Results for crystals of three elements: volume per atom and density

For 9 crystals of three elements, the volume per atom and density were calculated with PBE, using VASP. The values are collected below.

```
crystal,structure,volume per atom (Å³),density (g/cm³)
CsPbBr3,cubic perovskite,43.45,4.4
Mg3CdSe4,Amm2,27.69,3.8
Be3CdTe4,I-42m,25.74,5.2
Pt2SnSe3,P6/mmm,22.30,9.3
Zn2PbF,P4/mmm,19.94,7.4
GaCuP,P4/mmm,18.83,4.8
K2TaH6,I4/mmm,17.97,2.7
H3BrO,R3m,15.67,2.1
B4As3N,I-42m,11.55,5.1
```

The densities do not follow the volumes per atom in any clear way in these data. The density of a crystal follows from two numbers: the mean atomic mass in u and the volume per atom in Å³. Their ratio, times 1.6605, is the density in g/cm³. The largest volume per atom in the set belongs to CsPbBr3 at 43.45 Å³, the smallest to B4As3N at 11.55 Å³.